Crystals that contain beryllium and their calculated densities

The table below gives the densities of 14 crystals that contain beryllium, as calculated with PBE in VASP. The column of mean atomic mass is derived from the chemical formulae rather than from the calculations.

| crystal | density (g/cm³) | mean atomic mass (u) |
|---|---|---|
| MgBe2Te3 (P4mm) | 4.35 | 70.9 |
| BeTe (I4_1/amd) | 3.85 | 68.3 |
| BeBi (CsCl type) | 8.69 | 109.0 |
| Be3TeSe2 (Cmmm) | 5.13 | 52.1 |
| ZnBe3Se4 (Pm-3m) | 4.82 | 51.0 |
| BeB (P-6m2) | 2.33 | 9.9 |
| KBe2 (fluorite) | 0.99 | 19.0 |
| Yb3Be2 (Pm-3m) | 6.36 | 107.4 |
| BeCd3S2 (P6/mmm) | 4.45 | 68.4 |
| BeSiSb2 (R3m) | 4.65 | 70.2 |
| BeH4 (P4/mmm) | 0.71 | 2.6 |
| Be3Te2S (C2/m) | 4.19 | 52.4 |
| BeSe2 (Cmmm) | 3.48 | 55.7 |
| Be4Se3 (P-42m) | 3.17 | 39.0 |

The highest density in the table belongs to BeBi (8.69 g/cm³). The lowest is that of BeH4 (0.71 g/cm³). A tendency is apparent: the mean atomic mass is mostly higher in those crystals where the density is higher.

An exception is found in Be3TeSe2 and MgBe2Te3. The density of Be3TeSe2 is higher (5.13 g/cm³ against 4.35 g/cm³), but its mean atomic mass, at 52.1 u, is lower than that of MgBe2Te3, at 70.9 u. MgBe2Te3 is less dense than Be3TeSe2 despite its heavier atoms. The reason is the larger space each atom occupies in MgBe2Te3, 27.04 Å³ as opposed to 16.86 Å³. It is common for PBE to overestimate volumes slightly, which leads to densities a little below the measured values.